### How point defects in crystals that contain sulfur compare in change in volume per atom, maximum gap near the Fermi level and distance to the site's neighbours

The change in volume per atom, maximum gap near the Fermi level and distance to the site's neighbours of 8 point defects in crystals that contain sulfur fill the table below. None of these numbers is measured. VASP 6.6.1 computes them all with PBE+D3(BJ).

| crystal | crystal structure | defect | change in volume (%) | max. gap near the Fermi level (eV) | mean distance to neighbours (Å) |
|---|---|---|---|---|---|
| Sb2SeSI2 | Pmc2_1 | Te-doped, cell of 24 atoms | 1.792 | 1.1 | 2.91 |
| Mo3TeSe4S | Cm | Sb-doped, cell of 27 atoms | -0.247 | 0.5 | 2.71 |
| WMoSe2S2 | R3m | Br-doped, cell of 24 atoms | 0.793 | 0.6 | 2.62 |
| SnSeS | P2_1/m | 25% Al | -6.809 | 0.4 | 2.53 |
| HfSnS4 | P-3m1 | Se-doped, cell of 24 atoms | 0.809 | 0.8 | 2.67 |
| GaIn3S4 | P3m1 | Sn-doped, cell of 32 atoms | 0.792 | 0.5 | 2.67 |
| Ga4In2Se3S3 | Cm | 12.5% Si | -0.181 | 0.6 | 2.34 |
| ZrPtS4 | P3m1 | 2.78% Cl | -0.019 | 0.5 | 2.68 |

The maximum gap near the Fermi level ranges from 0.4 eV for SnSeS with 25% Al up to 1.1 eV for Te-doped Sb2SeSI2. Crystals with a larger maximum gap near the Fermi level mostly have a larger change in volume per atom as well. Compare Ga4In2Se3S3 with 12.5% Si with Sn-doped GaIn3S4. The maximum gap near the Fermi level is larger for Ga4In2Se3S3 with 12.5% Si, 0.6 eV against 0.5 eV, and still the change in volume per atom of Ga4In2Se3S3 with 12.5% Si is smaller: -0.181 % against 0.792 %.